Crystals of four elements compared by densities of states near the Fermi level

I run LDA calculations in FLEUR MaX-R8.1 for 13 crystals of four elements, and the table shows the resulting densities of states near the Fermi level. Before these calculations, PBE serves to relax the crystal structures. Unlike the other columns, the mean atomic mass follows directly from the formula.

| crystal | structure | DOS within 0.2 eV of the Fermi level (states/eV per atom) | mean atomic mass (u) |
|---|---|---|---|
| TiVWGe6 | P2 | 0.472 | 79.8 |
| NiCuAuSn | Pmn2_1 | 0.464 | 109.5 |
| NbW3CN3 | Cm | 0.359 | 87.3 |
| YRh2ReSi2 | Cmmm | 0.697 | 89.5 |
| ZrHf2C2N | P3m1 | 0.172 | 81.0 |
| Li2Cd4AgAu | R3m | 0.293 | 96.0 |
| Sr2TiNbO6 | P4/mmm | 0.198 | 41.2 |
| TiTaVC | R3m | 1.038 | 72.9 |
| ZrHf4C2N3 | Imm2 | 0.246 | 87.1 |
| Nb2VCN2 | P-3m1 | 0.631 | 46.1 |
| TiVMoSi6 | P2 | 0.406 | 40.4 |
| BaSrZr2Te6 | P-6m2 | 0.415 | 117.3 |
| Mn2AlInCo4 | R-3m | 0.682 | 60.9 |

I see no clear relation between the mean atomic mass and the density of states near the Fermi level in this table. The crystals that contain zirconium (3 of them) have a mean density of states near the Fermi level of 0.278 states/eV per atom, the others one of 0.524 states/eV per atom. Of all the crystals here, TiTaVC comes out with the highest density of states near the Fermi level (1.038 states/eV per atom), while ZrHf2C2N has the lowest (0.172 states/eV per atom).